# Crystals of space group I-42d that contain oxygen and their volume per atom and maximum atomic spin moment

Calculations with PBE+U in VASP 6.6.1 gave the volume per atom and maximum atomic spin moment of 6 crystals of space group I-42d that contain oxygen. The table shows the results. The mean atomic mass is not a calculated result. It follows from the formula.

| crystal | mean atomic mass (u) | volume per atom (Å³) | max. spin moment of an atom (μB) |
|---|---|---|---|
| K5MnFe2O6 | 32.72 | 19.0 | 4.3 |
| K5Fe3O6 | 32.79 | 18.8 | 4.1 |
| K5FeCo2O6 | 33.23 | 18.4 | 4.1 |
| Rb5Mn2FeO6 | 49.22 | 21.2 | 4.4 |
| Rb5FeNi2O6 | 49.75 | 20.0 | 4.1 |
| Cs5FeNi2O6 | 66.70 | 22.6 | 4.1 |

In this table, the volume per atom of Cs5FeNi2O6 is the largest, at 22.6 Å³. That of K5FeCo2O6 is the smallest, at 18.4 Å³. In most cases, a higher mean atomic mass comes with a larger volume per atom. An exception is K5FeCo2O6. Its mean atomic mass of 33.23 u is higher than the 32.72 u of K5MnFe2O6. Its volume per atom of 18.4 Å³ is smaller than the 19.0 Å³ of K5MnFe2O6. A mean volume per atom of 18.7 Å³ holds for the 3 crystals that contain potassium. The other crystals have a mean volume per atom of 21.3 Å³.